**Computed density and formation energy for a set of crystals of three elements**

The following table reports calculated density and formation energy for 11 crystals of three elements. The calculations were made with PBEsol, and VASP 6.6.1 was used throughout.

| crystal | density (g/cm³) | formation energy (eV/atom) |
|---|---|---|
| Hf3Ti2N5 (R-3m) | 11.017 | -1.949 |
| Al2GaTe3 (C2/m) | 5.710 | -0.246 |
| SrSnPb (P6_3/mmc) | 6.839 | -0.435 |
| Sc2Ta2Al3 (P6/mmm) | 7.098 | -0.328 |
| ZrHfS4 (R-3m) | 6.027 | -1.360 |
| Hf2SO (P-6m2) | 11.973 | -1.927 |
| NbNiSi2 (Pmmm) | 6.554 | -0.440 |
| Y2Al3Cd3 (P-6m2) | 5.244 | 0.059 |
| CaPtO2 (R-3m) | 7.461 | -1.456 |
| AlAgSn (I4mm) | 7.122 | 0.050 |
| SnSbF (P-6m2) | 7.147 | -0.776 |

As a rule, the density and the formation energy move in opposite directions in this table, although individual crystals may depart from this. The tendency does not hold for AlAgSn and ZrHfS4. With a density of 7.122 g/cm³, AlAgSn lies above ZrHfS4 at 6.027 g/cm³, yet the formation energy of AlAgSn is higher, with 0.050 eV/atom against -1.360 eV/atom. The formation energy of AlAgSn is 0.050 eV/atom, that of SnSbF is -0.776 eV/atom, even though the two crystals hardly differ in density (7.122 g/cm³ and 7.147 g/cm³).